The following table holds calculated values. It gives the minimum direct gap and effective electron mass for 8 crystals of space group R3. The calculations used mBJ in VASP 6.6.1. The structures used here were not relaxed with the same method. Their relaxation had been done with PBEsol. The column for mean atomic mass needs no calculation. It is taken from the chemical formula.

```
crystal	mean atomic mass (u)	minimum direct gap (eV)	electron mass (mₑ)
ScAl3O6	22	6.64	3.663
TaNbAg2O6	59	1.87	0.749
Li2TaSbO6	41	4.70	0.680
ScAl2InO6	31	5.50	0.520
LuAl3O6	35	7.15	0.438
ScGa3O6	35	5.57	0.417
ScGa2InO6	40	4.89	0.395
ScIn3O6	49	4.13	0.375
```

As a rule, a larger minimum direct gap goes with a lower mean atomic mass in this table. LuAl3O6 and ScAl2InO6 form an exception. LuAl3O6 has the larger minimum direct gap of the two, with 7.15 eV against 5.50 eV. Its mean atomic mass, however, is higher, with 35 u against 31 u.

No crystal in the table has a minimum direct gap above that of LuAl3O6, which is 7.15 eV. None has a minimum direct gap below that of TaNbAg2O6, which is 1.87 eV. Going down the group in ScAl3O6 6.64 eV, ScGa3O6 5.57 eV, ScIn3O6 4.13 eV, the minimum direct gap decreases step by step. The mean minimum direct gap is 6.43 eV for the 3 crystals that contain aluminium. It is 4.23 eV for all other crystals.